Calculations with PET-OMat-S in UPET provide the volume per atom and bulk modulus of 8 crystals of space group C2/m that contain silicon, which are set out in the table below.

| crystal | volume per atom (Å³) | bulk modulus (GPa) |
|---|---|---|
| W3MoSi8 | 13.652 | 211.7 |
| NbReSi4 | 13.910 | 203.2 |
| NbW2Si6 | 14.049 | 198.3 |
| TaMnSi4 | 13.257 | 175.3 |
| CaHfMn4Si4 | 15.030 | 134.4 |
| CaZrMn4Si4 | 15.152 | 129.7 |
| CaTiMn4Si4 | 14.746 | 129.2 |
| Si5Sn | 22.614 | 75.2 |

The highest bulk modulus in the table is found for W3MoSi8, namely 211.7 GPa, and the lowest for Si5Sn, namely 75.2 GPa. In most cases, a crystal whose bulk modulus is higher than that of another has the smaller volume per atom of the two, though some pairs depart from this pattern. The comparison between NbReSi4 and TaMnSi4 does not fit this picture. The bulk modulus of NbReSi4 is 203.2 GPa, higher than the 175.3 GPa of TaMnSi4, but the volume per atom of NbReSi4 is larger, at 13.910 Å³ compared with 13.257 Å³.